Net spin moment per atom, degree of spin polarisation near the Fermi level and Fermi velocity of crystals that contain tellurium

For 9 crystals that contain tellurium, the net spin moment per atom, degree of spin polarisation near the Fermi level and Fermi velocity were calculated with WC. The calculations were run in FLEUR MaX-R8.1, and the results are collected in the table below. Before these calculations, all structures were relaxed with PBEsol. The mean atomic mass is determined by the formula and does not depend on the calculations.

```
crystal             net moment per atom (μB)  degree of spin polarisation (%)  mean atomic mass (u)  mean Fermi velocity (×10⁵ m/s)
NdTlTe2 (R-3m)                         0.761                             98.7                 151.0                           0.317
CsNdTe2 (R-3m)                         0.750                            100.0                 133.1                           0.263
RbNdTe2 (R-3m)                         0.750                            100.0                 121.2                           0.263
Eu2TeS (P4/mmm)                        3.471                             94.4                 115.9                           0.622
KNdTe2 (R-3m)                          0.750                            100.0                 109.6                           0.264
FeTe (rock salt)                       1.318                             76.8                  91.7                           2.149
MnTe (wurtzite)                        2.446                             71.9                  91.3                           1.342
MnTe (zinc blende)                     2.419                             57.0                  91.3                           2.045
VCuTeSe (Pmm2)                         0.500                            100.0                  80.3                           2.506
```

A mean Fermi velocity of 0.277 ×10⁵ m/s is found for the 4 crystals that contain neodymium. The rest of the table gives a mean of 1.733 ×10⁵ m/s. The mean atomic mass and the Fermi velocity tend to move in opposite directions. The tendency does not hold for NdTlTe2 and RbNdTe2. Of the two, NdTlTe2 has the higher mean atomic mass, at 151.0 u compared with 121.2 u. Its Fermi velocity, however, is higher: 0.317 ×10⁵ m/s compared with 0.263 ×10⁵ m/s.